Using GPAW 26.7.0 with r2SCAN, we computed the volume per atom and density of 6 crystals of space group P4/mmm that contain oxygen, and the table reports the results.

| crystal | volume per atom (Å³) | density (g/cm³) |
|---|---|---|
| BaSr2Ti3O9 | 12.282 | 5.41 |
| KHf2AlO6 | 13.251 | 6.50 |
| Ba3Ti2TaO9 | 13.256 | 6.95 |
| Ba2TiTaO6 | 13.387 | 7.44 |
| BaTaNO2 | 13.859 | 8.73 |
| Ba2NbInO6 | 14.476 | 6.63 |

The largest volume per atom in the table belongs to Ba2NbInO6 (14.476 Å³), and the smallest to BaSr2Ti3O9 (12.282 Å³). A larger volume per atom is mostly accompanied by a higher density in this set, though not in every case. Compared with Ba2TiTaO6, Ba2NbInO6 has a larger volume per atom (14.476 Å³ versus 13.387 Å³) but a density that is lower (6.63 g/cm³ versus 7.44 g/cm³), contrary to the general tendency. Dividing the mean atomic mass by the volume per atom gives the density. When these are expressed in u and Å³, the conversion to g/cm³ requires a factor of 1.6605. Taking only the 3 crystals that contain titanium, the mean volume per atom comes to 12.975 Å³. Over all other entries it is 13.862 Å³.